The table collects the calculated work function and net spin moment per atom of 10 films that contain chromium, obtained with PBE as implemented in CP2K 2026.2.

| crystal | crystal structure | film | work function (eV) | net moment per atom (μB) |
|---|---|---|---|---|
| Cr2AsP(010) | – | 7 Å, P at the surface | 4.54 | 1.38 |
| CrSb(11-20) | NiAs type | 6.0 Å | 4.49 | 1.57 |
| CrGeTe2(001) | Pnnm | 4.1 Å | 4.36 | 1.00 |
| NaCr2CuSe4(11-20) | – | 8 Å, Cu at the surface | 5.17 | 0.75 |
| CrAs(010) | – | 7 Å, As at the surface | 4.61 | 1.43 |
| CrAuS2(11-20) | R-3m | 3.6 Å | 5.31 | 0.75 |
| Zn2CrTe3(010) | Imm2 | 13.2 Å | 4.82 | 0.67 |
| BaCr2As2(101) | I4/mmm | 3.9 Å | 3.74 | 1.60 |
| Cr2SbAs(010) | – | 7 Å, Sb at the surface | 4.78 | 1.47 |
| CrSb2(101) | I4/mcm | 6.5 Å | 4.55 | 1.02 |

Values of the net spin moment per atom range from 0.67 μB for Zn2CrTe3(010) to 1.60 μB for BaCr2As2(101). An inverse relation between work function and net spin moment per atom is seen: the crystals with a larger work function mostly show a smaller net spin moment per atom.

Counter to the trend, Cr2SbAs(010) shows a net spin moment per atom of 1.47 μB, which is larger than the 1.00 μB found for CrGeTe2(001), even though Cr2SbAs(010) has the larger work function (4.78 eV against 4.36 eV). For Zn2CrTe3(010) and Cr2SbAs(010), the work function is almost identical (4.82 eV against 4.78 eV), whereas the net spin moment per atom differs clearly (0.67 μB against 1.47 μB).